Using the unnamed code at the r2SCAN level, we obtain the maximum gap near the Fermi level and distance to the site's neighbours for 15 tungsten-doped crystals. The table below summarizes them.

| crystal | crystal structure | defect | max. gap near the Fermi level (eV) | mean distance to neighbours (Å) |
|---|---|---|---|---|
| TaAlO4 | Pbcn | W-doped, cell of 48 atoms | 2.7 | 1.99 |
| ScVO4 | I4_1/amd | W-doped, cell of 36 atoms | 3.1 | 1.77 |
| AgMo2BiO8 | I-4 | W-doped, cell of 24 atoms | 2.4 | 1.79 |
| CaMoO4 | I4_1/a | W-doped, cell of 48 atoms | 3.8 | 1.79 |
| GaSb | zinc blende | W-doped, cell of 32 atoms | 0.3 | 2.63 |
| PbTe | rock salt | W-doped, cell of 32 atoms | 0.4 | 2.91 |
| MgSe | zinc blende | W-doped, cell of 54 atoms | 1.5 | 2.58 |
| MoPbO4 | I4_1/a | W-doped, cell of 24 atoms | 3.0 | 1.79 |
| ZrO2 | P2_1/c | W-doped, cell of 24 atoms | 2.5 | 2.11 |
| BiVO4 | I4_1/a | W-doped, cell of 24 atoms | 2.2 | 1.82 |
| BaMoO4 | I4_1/a | W-doped, cell of 24 atoms | 4.6 | 1.78 |
| ZnS | wurtzite | W-doped, cell of 36 atoms | 2.2 | 2.34 |
| LaAlO3 | R-3c | W-doped, cell of 40 atoms | 2.9 | 2.05 |
| SiC | P6_3mc | W-doped, cell of 32 atoms | 1.4 | 2.03 |
| Nb2Cu3O8 | P-1 | W-doped, cell of 26 atoms | 1.0 | 1.95 |

Crystals with a larger maximum gap near the Fermi level mostly have a smaller distance to the site's neighbours. One exception concerns W-doped ZrO2 and W-doped Nb2Cu3O8: W-doped ZrO2 has the larger maximum gap near the Fermi level, 2.5 eV compared with 1.0 eV, but its distance to the site's neighbours, 2.11 Å, is larger than the 1.95 Å of W-doped Nb2Cu3O8. The tendency fails again for W-doped LaAlO3 and W-doped BiVO4. W-doped LaAlO3 has the larger maximum gap near the Fermi level, 2.9 eV against 2.2 eV, while its distance to the site's neighbours of 2.05 Å remains larger than the 1.82 Å we find for W-doped BiVO4. The mean distance to the site's neighbours is 1.88 Å among the 10 crystals that contain oxygen and 2.50 Å among the others.